For this report I calculated the volume per atom and transverse speed of sound of 9 crystals of space group Cmcm with r2SCAN, using the unnamed code, and the results are collected in the table.

\begin{tabular}{lrr}
\hline
crystal & volume per atom (Å³) & transverse speed of sound (km/s) \\
\hline
Al2SiO5 & 9.20 & 5.93 \\
MoO3 & 14.29 & 3.45 \\
ZrTiGe & 18.40 & 3.29 \\
Hf3AlN & 16.62 & 3.06 \\
MgGe2O5 & 10.57 & 4.09 \\
Zr3AlN & 17.50 & 4.04 \\
WO3 & 13.97 & 3.17 \\
HfSi2 & 16.19 & 3.51 \\
ThAu & 26.09 & 1.31 \\
\hline
\end{tabular}

Crystals with a higher transverse speed of sound mostly have a smaller volume per atom, though this is a tendency and not a strict rule. I noticed at least one case that does not fit. With 4.04 km/s, the transverse speed of sound of Zr3AlN is higher than the 3.17 km/s of WO3, but the volume per atom of Zr3AlN is larger, at 17.50 Å³ against 13.97 Å³. ZrTiGe is another exception: its transverse speed of sound is higher than that of Hf3AlN (3.29 km/s against 3.06 km/s), but its volume per atom is larger (18.40 Å³ against 16.62 Å³). Although the transverse speed of sound of MgGe2O5 (4.09 km/s) hardly differs from that of Zr3AlN (4.04 km/s), the volume per atom is 10.57 Å³ in one case and 17.50 Å³ in the other. I found the highest transverse speed of sound for Al2SiO5, at 5.93 km/s, while the lowest belongs to ThAu, at 1.31 km/s. Averaged over the 3 crystals that contain aluminium, the transverse speed of sound is 4.34 km/s. For the remaining crystals the average is 3.14 km/s.